## Comparing surface energy, electron affinity, mean nearest-neighbour distance and minimum direct gap across films that contain oxygen

Each row of the table is one of 8 films that contain oxygen. The columns hold surface energy, electron affinity, mean nearest-neighbour distance and minimum direct gap, and these were computed in SIESTA with PBE+D3(BJ).

```
crystal         crystal structure   film  surface energy (J/m²)  electron affinity (eV)  mean nearest-neighbour distance (Å)  minimum direct gap (eV)
Ba2SO(11-20)                 R-3m  8.3 Å                   0.73                    0.52                                2.634                     2.62
BaBiBrO2(100)                I4mm  8.1 Å                   0.75                    2.92                                2.485                     1.91
La2O3(0001)                 P-3m1  5.9 Å                   1.05                    1.44                                2.434                     4.11
Ba2LaSbO6(010)               C2/m  6.1 Å                   1.37                    1.96                                2.190                     2.27
Ag2O(111)                   Pn-3m  8.3 Å                   0.82                    4.48                                2.087                     0.60
Li2O(110)            antifluorite  4.9 Å                   1.63                    1.49                                1.943                     3.37
MgSiO3(0001)                  R-3  9.2 Å                   1.50                    0.44                                1.823                     5.04
Li2SO4(001)                P2_1/c  8.0 Å                   0.48                    1.28                                1.623                     5.89
```

The highest surface energy in this set belongs to Li2O(110), and the lowest surface energy belongs to Li2SO4(001). Their values are 1.63 J/m² and 0.48 J/m². Put the surface energy column next to the mean nearest-neighbour distance column and no pattern appears. In this set there is no clear link between them.